## Formation energy, mean nearest-neighbour distance and density of crystals that contain germanium

This table holds calculated formation energy, mean nearest-neighbour distance and density for 9 crystals that contain germanium. The method is PBEsol+SOC, the program VASP. The mean atomic mass needs no calculation beyond the formula.

```
crystal             mean atomic mass (u)  formation energy (eV/atom)  mean nearest-neighbour distance (Å)  density (g/cm³)
SiGe3 (P-4m2)                      61.49                      0.0156                                2.427              4.6
SiGe3 (P-3m1)                      61.49                      0.0202                                2.413              4.6
GeSn (zinc blende)                 95.67                      0.0250                                2.655              5.5
SiGe (zinc blende)                 50.36                      0.0261                                2.408              3.9
Ge3Sn (P-4m2)                      84.15                      0.0384                                2.535              5.4
Ge3Sn (P-3m1)                      84.15                      0.0495                                2.511              5.4
Si4Ge3Sn3 (Imm2)                   68.64                      0.1085                                2.486              4.6
Ge3Pb (P-4m2)                     106.27                      0.1982                                2.568              6.4
TaGe (zinc blende)                126.79                      1.0954                                2.510              8.6
```

Crystals with a higher mean atomic mass mostly have a larger mean nearest-neighbour distance as well. One exception is TaGe. Its mean atomic mass is higher than that of GeSn, 126.79 u against 95.67 u, but its mean nearest-neighbour distance is smaller, 2.510 Å against 2.655 Å. GeSn has the largest mean nearest-neighbour distance, 2.655 Å, and SiGe the smallest, 2.408 Å.